Computed Debye temperature, bulk modulus and mean nearest-neighbour distance for selected crystals of three elements

Using SevenNet with SevenNet-l3i5, the Debye temperature, bulk modulus and mean nearest-neighbour distance were calculated for each of 13 crystals of three elements, and the table records the results.

```
crystal	elastic Debye temperature (K)	bulk modulus (GPa)	mean nearest-neighbour distance (Å)
CoAgBi4 (P2_1/c)	88.7	48.00	2.6593
BaMg2Bi2 (P-3m1)	137.6	31.81	3.1108
MgHg2Te3 (I-4m2)	140.0	34.01	2.8555
Sr3Si2Sb4 (C2/c)	182.4	30.34	2.7951
GaAlSb2 (Pmn2_1)	203.2	35.61	2.6789
In4SeS5 (C2)	219.4	67.91	2.5971
Fe2Te3S (Pm)	271.8	85.88	2.3858
Sr3Si2P4 (C2/c)	314.9	47.10	2.5200
NbBiO5 (Cc)	368.1	85.62	1.9835
Al2Cu2Rh (R3m)	372.6	147.92	2.5569
NbAsO5 (Cc)	438.3	45.49	1.8135
HfTa2C3 (I4/mmm)	504.4	286.14	2.2381
NbAlO4 (P2_1)	640.4	201.82	1.9246
```

- The table showed a tendency for the bulk modulus to be higher in crystals whose Debye temperature was higher.
- Comparing NbAsO5 with Fe2Te3S gave a counterexample. The Debye temperature of NbAsO5, 438.3 K, was higher than that of Fe2Te3S, 271.8 K, whereas its bulk modulus, 45.49 GPa, was lower than the 85.88 GPa found for Fe2Te3S.
- Another departure appeared when Sr3Si2Sb4 was compared with CoAgBi4. Although Sr3Si2Sb4 had a higher Debye temperature (182.4 K versus 88.7 K), the bulk modulus we obtained for it, 30.34 GPa, was lower than that of CoAgBi4, which was 48.00 GPa.
- Of all entries, HfTa2C3 had the highest bulk modulus (286.14 GPa) and Sr3Si2Sb4 the lowest bulk modulus (30.34 GPa).